Table of crystals that contain tin with their formation energy and density

For 16 crystals that contain tin, the table gives the formation energy and density that r2SCAN calculations in the unnamed plane-wave code yield. We take the mean atomic mass from the chemical formula. No calculation is needed for it.

```
crystal,formation energy (eV/atom),density (g/cm³),mean atomic mass (u)
CuPd3Sn2Bi2 (Pmm2),-0.0833,10.1,130
V12AlSn3 (Fm-3),-0.1302,7.0,62
HfVSn2O8 (Immm),-2.4865,7.1,50
HfGe2SnO8 (I-4),-2.2769,7.6,48
SrSn2PbO6 (Pmn2_1),-2.0313,7.8,63
Ba10Al10InSn (Pmm2),-0.3992,4.3,85
CuAgAu4Sn6 (R3),-0.0670,10.4,139
Mg3CdSiSnO8 (R3m),-2.4200,4.9,33
NiCu2Pd3Sn2 (Pmmm),-0.2453,10.4,93
NaLaSn2O6 (P4/mmm),-2.3181,6.2,50
La4Sn3PbO4 (I4mm),-2.3620,6.9,99
Cu3Au3Sn2 (P-6m2),0.0468,12.4,127
Si9GeSnC (Cm),0.2267,3.2,38
Ge2Sn3C (P3m1),0.4848,5.8,86
Hf2SnO6 (P-3m1),-3.0044,9.8,64
NiCuAgSn (R3m),0.0973,9.5,87
```

Of all entries, Cu3Au3Sn2 has the highest density, at 12.4 g/cm³, and Si9GeSnC the lowest density, at 3.2 g/cm³. Crystals with a higher density mostly have a higher mean atomic mass as well.

The tendency does not hold for HfGe2SnO8 and Ba10Al10InSn. Although HfGe2SnO8 has a higher density (7.6 g/cm³ against 4.3 g/cm³), its mean atomic mass is lower than that of Ba10Al10InSn (48 u against 85 u). Why is Ba10Al10InSn less dense than HfGe2SnO8 even though its atoms are heavier? Its atoms take up more room, 32.87 Å³ per atom against 10.34 Å³, and this explains the result. On average, the density is 10.6 g/cm³ for the 5 crystals that contain copper and 6.4 g/cm³ for the rest.

The results do not tell us whether each of these crystals can be made. Some are known only on paper.